This table gives calculated mean nearest-neighbour distance and formation energy for 10 crystals of two elements. The calculations used PET-OMat-S and were run in UPET.

| crystal | mean nearest-neighbour distance (Å) | formation energy (eV/atom) |
|---|---|---|
| BaTl2 (P6/mmm) | 3.37 | −0.3661 |
| Sr2As (I4/mmm) | 3.20 | −0.8625 |
| LiCd (WC type) | 3.00 | −0.1749 |
| Ta5Nb (P2/m) | 2.86 | −0.0004 |
| GeSn (C2/m) | 2.77 | 0.1355 |
| ZrAs (NiAs type) | 2.76 | −1.1096 |
| ThFe2 (cubic Laves) | 2.76 | −0.0126 |
| Al4W (I4/m) | 2.67 | −0.1431 |
| WSi2 (fluorite) | 2.56 | 0.5248 |
| NaS (P-62m) | 2.52 | −0.8417 |

The largest mean nearest-neighbour distance belongs to BaTl2 (3.37 Å), the smallest mean nearest-neighbour distance to NaS (2.52 Å). There is no obvious link between the formation energy and the mean nearest-neighbour distance here.